## Calculated effective electron mass and band gap of crystals that contain cadmium

My calculations with r2SCAN in GPAW gave the effective electron mass and band gap of the 11 crystals that contain cadmium shown in the table. Before these calculations, I had relaxed the crystal structures with PBEsol. The mean atomic mass follows from the formula of each crystal and was not obtained from the calculations.

| crystal | electron mass (mₑ) | band gap (eV) | mean atomic mass (u) |
|---|---|---|---|
| ZnCdHg2Te4 (I-42m) | 0.045 | 0.5 | 136.2 |
| Zn2CdTeS2 (P3m1) | 0.158 | 0.7 | 72.5 |
| CdCS3 (R-3c) | 0.527 | 0.9 | 44.1 |
| ZnCd3Te2Se2 (Pm) | 0.108 | 0.9 | 102.0 |
| GaCd2AgTe4 (I-42m) | 0.087 | 1.0 | 114.1 |
| Cd3PbSeS3 (P3m1) | 0.312 | 1.5 | 89.9 |
| CdS (P6_3mc) | 0.156 | 1.6 | 72.2 |
| Ga2CdS4 (spinel) | 0.466 | 1.9 | 54.3 |
| Mg3Zn2CdS6 (P3m1) | 0.225 | 2.6 | 42.4 |
| CdCO3 (R-3c) | 0.576 | 3.5 | 34.5 |
| CdF2 (fluorite) | 0.393 | 3.7 | 50.1 |

In general I found that a higher mean atomic mass goes together with a smaller effective electron mass, but not in every case. An example that breaks the pattern is Ga2CdS4 compared with Mg3Zn2CdS6. Its mean atomic mass (54.3 u) is higher than that of Mg3Zn2CdS6 (42.4 u), and still its effective electron mass (0.466 mₑ) is larger than the 0.225 mₑ of Mg3Zn2CdS6. At the top of the range for effective electron mass is CdCO3 with 0.576 mₑ, and at the bottom is ZnCdHg2Te4 with 0.045 mₑ. Averaged over the 4 crystals that contain tellurium, the effective electron mass is 0.100 mₑ. For the remaining crystals the average is 0.379 mₑ.

Calculations of this kind say nothing about whether all of these crystals can be made, and a few of them have only been described on paper.